Calculations with PBEsol, carried out in VASP, provided the defect formation energy and density of states near the Fermi level of the 16 point defects in crystals that contain niobium given in the table.

| crystal | crystal structure | defect | defect formation energy (eV) | DOS within 0.4 eV of the Fermi level (states/eV per atom) |
|---|---|---|---|---|
| Nb | I4/mmm | N interstitial, +1.5% biaxial strain in the (001) plane, cell of 33 atoms | -3.02 | 1.1 |
| Nb12Al3In | Pmmm | Nb vacancy (site 4 of 5), cell of 31 atoms | 2.08 | 1.1 |
| TaNbW2 | Pmmm | Nb vacancy, cell of 31 atoms | 3.90 | 0.7 |
| CaMg14Nb | P-6m2 | Mg interstitial, cell of 49 atoms | 1.45 | 0.6 |
| NbAl10Mo | P312 | Al vacancy (site 5 of 5), cell of 35 atoms | 2.39 | 0.5 |
| NbMoB4 | Pmmm | Nb-on-Mo antisite, cell of 24 atoms | -1.30 | 0.4 |
| NbP | WC type | Nb interstitial, cell of 37 atoms | 7.27 | 0.4 |
| NbW2Si6 | C222 | Si vacancy (next to 3 Nb, 5 Si and 2 W), cell of 35 atoms | 2.00 | 0.3 |
| Nb3CrS6 | P6_322 | Cr vacancy, cell of 39 atoms | 1.43 | 0.3 |
| Nb2PdSe3S3 | – | Se vacancy (site 1 of 3), sheet, cell of 26 atoms | 2.23 | 0.3 |
| NbW2CN2 | P-6m2 | W-on-Nb antisite, cell of 24 atoms | 2.13 | 0.3 |
| NbSi2 | P6_222 | O interstitial, cell of 28 atoms | -0.38 | 0.3 |
| TiNbAl12W2 | I4/mmm | Ti-on-W antisite, cell of 32 atoms | -1.31 | 0.3 |
| Hf4Nb2C3N3 | Pm | N vacancy (site 1 of 3), cell of 23 atoms | 2.84 | 0.3 |
| Ta3Nb5N8 | Pm | N vacancy (site 2 of 4), cell of 31 atoms | 3.12 | 0.3 |
| NbVO4 | P-42_1m | V vacancy, cell of 23 atoms | 3.52 | 0.3 |

The defect formation energy is highest for the Nb interstitial in NbP (7.27 eV) and lowest for the N interstitial in Nb (-3.02 eV). For the crystals in the table, the defect formation energy gives no clear indication of the density of states near the Fermi level.

Neutral defects were assumed throughout. The energies correspond to atoms being exchanged with the pure elements.